# Calculated effective hole mass, effective electron mass and density of crystals of four elements

For each of 8 crystals of four elements, the workflow calculated the effective hole mass, effective electron mass and density with RPBE, using SIESTA 5.4.2. The results are collected in the following table.

```
crystal,hole mass (mₑ),electron mass (mₑ),density (g/cm³)
K2CuBiBr6 (Fm-3m),0.45,0.30,3.949
Zn3Be3Se5S (P3m1),0.44,0.22,4.427
Al2GaInO6 (R3),2.24,0.27,5.340
Li2ZnGe2O6 (P2),4.38,0.41,3.167
ScAl2InO6 (R3),2.26,0.40,4.905
CdPbTeSe (P3m1),0.58,0.18,5.312
ZrSi2SnO8 (Immm),1.74,0.31,5.108
CsRbPtCl6 (F-43m),3.71,1.17,3.600
```

Looking at the density column, Al2GaInO6 stands at the top with 5.340 g/cm³, whereas Li2ZnGe2O6, at 3.167 g/cm³, has the lowest density of the table. The two properties tend to move in opposite directions: where the density is higher, the effective electron mass is usually smaller. The comparison between ScAl2InO6 and K2CuBiBr6 departs from this pattern, since ScAl2InO6 has the higher density, 4.905 g/cm³ against 3.949 g/cm³, while its effective electron mass is larger, 0.40 mₑ against 0.30 mₑ. Whether every crystal listed here can actually be made is not something these calculations reveal, and some are known only as hypothetical structures.